Formation energy, Poisson's ratio and transverse speed of sound of crystals of space group Pmn2_1

This table holds the calculated formation energy, Poisson's ratio and transverse speed of sound of 9 crystals of space group Pmn2_1. The calculations were done in UPET 0.3.1 at the PET-OMat-S level.

```json
[
  {"crystal": "CuAgAs2Te2", "formation energy (eV/atom)": -0.0151, "Poisson's ratio": 0.363, "transverse speed of sound (km/s)": 1.562},
  {"crystal": "Cd3WN4", "formation energy (eV/atom)": -0.0165, "Poisson's ratio": 0.350, "transverse speed of sound (km/s)": 2.207},
  {"crystal": "Hf3MoN4", "formation energy (eV/atom)": -1.3128, "Poisson's ratio": 0.238, "transverse speed of sound (km/s)": 3.681},
  {"crystal": "InPd2Sb", "formation energy (eV/atom)": -0.4566, "Poisson's ratio": 0.378, "transverse speed of sound (km/s)": 1.608},
  {"crystal": "GaBPN", "formation energy (eV/atom)": -0.4253, "Poisson's ratio": 0.193, "transverse speed of sound (km/s)": 5.169},
  {"crystal": "ZrRuSi2", "formation energy (eV/atom)": -0.6907, "Poisson's ratio": 0.347, "transverse speed of sound (km/s)": 2.938},
  {"crystal": "Ag2As2PBr", "formation energy (eV/atom)": 0.0473, "Poisson's ratio": 0.397, "transverse speed of sound (km/s)": 1.259},
  {"crystal": "CaPbH4", "formation energy (eV/atom)": -0.0639, "Poisson's ratio": 0.269, "transverse speed of sound (km/s)": 1.938},
  {"crystal": "NiPdSiGe", "formation energy (eV/atom)": -0.3849, "Poisson's ratio": 0.337, "transverse speed of sound (km/s)": 2.550}
]
```

Crystals with a higher transverse speed of sound mostly have a lower formation energy. Cd3WN4 and InPd2Sb go against this tendency. With a transverse speed of sound of 2.207 km/s, Cd3WN4 is above InPd2Sb (1.608 km/s), while the formation energy of Cd3WN4, -0.0165 eV/atom, is higher than that of InPd2Sb, -0.4566 eV/atom. Likewise, GaBPN does not follow the tendency when set beside ZrRuSi2. Its transverse speed of sound (5.169 km/s) is higher than that of ZrRuSi2 (2.938 km/s), while its formation energy (-0.4253 eV/atom) is higher than that of ZrRuSi2 (-0.6907 eV/atom). The formation energy is highest for Ag2As2PBr (0.0473 eV/atom) and lowest for Hf3MoN4 (-1.3128 eV/atom).